This brief covers 8 crystals that contain nitrogen. The volume per atom and formation energy in the table come from my PET-MAD-S 1.6 calculations in UPET.

```
crystal,structure,volume per atom (Å³),formation energy (eV/atom)
Zr2HfTiN4,Pmm2,11.4,-1.91
Hf2NbCN2,Imm2,11.6,-1.50
Sc3BN4,Pm,12.4,-1.50
YSc2AlGa4N8,I-4m2,12.8,-1.09
NbN,zinc blende,13.4,-0.89
AlGaIn6N8,Pm,14.3,-0.33
GeSn5N8,Pm,15.9,0.17
Ga3In2As2N3,C2,17.0,-0.26
```

Of all entries, Ga3In2As2N3 shows the largest volume per atom, 17.0 Å³. At the other end is Zr2HfTiN4, with 11.4 Å³. As a rule, the volume per atom is larger where the formation energy is higher, with some exceptions. Compare GeSn5N8 with Ga3In2As2N3: GeSn5N8 has the higher formation energy (0.17 eV/atom versus −0.26 eV/atom), but a volume per atom (15.9 Å³) that is smaller than that of Ga3In2As2N3 (17.0 Å³). Mean volume per atom: 14.7 Å³ for the 3 crystals that contain gallium, 12.9 Å³ for all others.